I ran SCAN calculations in VASP for 20 crystals that contain oxygen and collected their band gaps in the table below. I did not relax the structures in this step. They had been relaxed with PBEsol beforehand. I derived the mean atomic mass from each formula. It is not an output of the calculations.

```
crystal             mean atomic mass (u)  band gap (eV)
MgSnO2 (P-4m2)                        44            0.0
Sr3Ru2O7 (I4/mmm)                     48            0.0
ReWPb2O6 (Fm-3m)                      88            0.0
VO2 (rutile)                          28            0.0
Mn3ZnO4 (R-3m)                        37            0.0
CaFe2S2O (Pmmn)                       39            0.0
LaFe2PbO6 (R32)                       55            0.0
CrTeO6 (P4mm)                         34            0.0
BaCa2PbO (P4/mmm)                     88            0.0
CdSnO3 (Cm)                           56            0.6
Na2MgGeO4 (Pmm2)                      26            0.7
TiWO5 (I4mm)                          45            1.0
Ca3Ta4SnO14 (R-3m)                    54            1.4
Mn2SiTeO7 (Cm)                        34            1.5
SrTi2SnO6 (P4/mmm)                    40            1.9
MgCdSn2O6 (Pmn2_1)                    47            2.1
ZrTiPb2O6 (Pmm2)                      65            2.7
Ba2LaTaO6 (R-3)                       69            4.2
CaZrAl2O6 (R32)                       28            4.3
HfO2 (rutile)                         70            4.4
```

Mean atomic mass and band gap do not appear to be related in any obvious way here.